## Crystals of space group I-42m: formation energy, volume per atom and density

9 crystals of space group I-42m listed. Their formation energy, volume per atom and density were calculated with r2SCAN, run in VASP 6.6.1. The mean atomic mass column comes from the formula, not from the calculations.

```
crystal,mean atomic mass (u),formation energy (eV/atom),volume per atom (Å³),density (g/cm³)
Na2CaSiO4,22.3,-2.67,12.48,3.0
Ti2InAgO6,41.4,-2.37,11.09,6.2
Be3HgO4,36.5,-2.06,9.05,6.7
K3TaO8,35.5,-1.60,15.03,3.9
TiZnCu2Se4,69.5,-0.72,21.98,5.3
GaCd2AgS4,66.3,-0.72,23.48,4.7
CdAg2SnTe4,119.7,-0.27,33.93,5.9
Ga3InSb4,101.4,-0.22,30.36,5.5
ZnBePb2As4,98.6,-0.11,25.07,6.5
```

Largest value of volume per atom is for CdAg2SnTe4 (33.93 Å³). Smallest is for Be3HgO4 (9.05 Å³). Most crystals here follow one pattern. The larger the volume per atom, the higher the formation energy. A few break it. Compare Na2CaSiO4 and Be3HgO4. Na2CaSiO4 has the larger volume per atom, 12.48 Å³ against 9.05 Å³. But its formation energy is lower, -2.67 eV/atom against -2.06 eV/atom. Average volume per atom: 11.91 Å³ over the 4 crystals that contain oxygen, 26.96 Å³ over all others.